## The formation energy, minimum direct gap and effective hole mass of crystals of space group Amm2 from calculation

This table holds calculated formation energy, minimum direct gap and effective hole mass for 15 crystals of space group Amm2. The calculations used r2SCAN and were run in VASP.

| crystal | formation energy (eV/atom) | minimum direct gap (eV) | hole mass (mₑ) |
|---|---|---|---|
| CsScHf2O6 | −3.373 | 4.195 | 1.8 |
| KScSn2O6 | −2.197 | 2.922 | 1.6 |
| HfSi3C4 | −0.166 | 1.951 | 1.4 |
| NaLiTa2S6 | −1.075 | 1.881 | 1.1 |
| HfTiAl4O10 | −3.416 | 3.740 | 1.1 |
| K6SbPTe8 | −0.789 | 0.550 | 1.0 |
| NaLiTa2Se6 | −0.848 | 1.490 | 0.8 |
| Hf2SnPb3O9 | −2.447 | 3.376 | 0.8 |
| ScTaSn2O6 | −2.538 | 2.892 | 0.6 |
| Zr2TiPb3O9 | −2.695 | 3.250 | 0.6 |
| Na4SeS | −1.182 | 2.188 | 0.6 |
| NbAlSn2O6 | −2.314 | 1.845 | 0.5 |
| Y5GaN6 | −1.579 | 1.056 | 0.4 |
| Ca8Bi3SbO2 | −1.770 | 1.506 | 0.2 |
| Ga3InAs4 | −0.416 | 0.389 | 0.1 |

Crystals with a higher formation energy mostly have a smaller minimum direct gap. The tendency does not hold for HfSi3C4 and Y5GaN6. With −0.166 eV/atom against −1.579 eV/atom, HfSi3C4 has the higher formation energy, but its minimum direct gap, 1.951 eV, is larger than that of Y5GaN6, 1.056 eV.